## Table of effective hole mass and volume per atom for crystals that contain zinc

PBEsol calculations in VASP 6.6.1 give the effective hole mass and volume per atom of the 12 crystals that contain zinc listed here.

```
crystal,hole mass (mₑ),volume per atom (Å³)
ZnN2O6 (Pa-3),3.40,11.69
MgZnO2 (P-6m2),1.00,11.19
Sc2ZnSiO6 (P-6m2),0.96,10.91
Zn3PbSe2S2 (Cmm2),0.72,23.16
Ca2Zn2S3O (Pmm2),0.45,17.58
Mg5ZnHg2Se4S4 (Imm2),0.38,24.48
Zn6TeSeS4 (R3),0.35,21.08
CdZnS2 (R3m),0.33,21.92
NaScZn4N4 (P2/m),0.33,11.29
MgZn3Se4 (Pm),0.31,23.36
Mg2Zn2Te3S (Pm),0.30,27.94
ZnTe (P6_222),0.10,25.15
```

The largest volume per atom in the table belongs to Mg2Zn2Te3S, 27.94 Å³, the smallest to Sc2ZnSiO6, 10.91 Å³. In most cases, the crystals with the larger effective hole mass have the smaller volume per atom.

One exception is Zn3PbSe2S2. Its effective hole mass is larger than that of NaScZn4N4, 0.72 mₑ against 0.33 mₑ, but its volume per atom is larger, 23.16 Å³ against 11.29 Å³. The 4 crystals that contain oxygen have a mean volume per atom of 12.84 Å³, the others one of 22.30 Å³.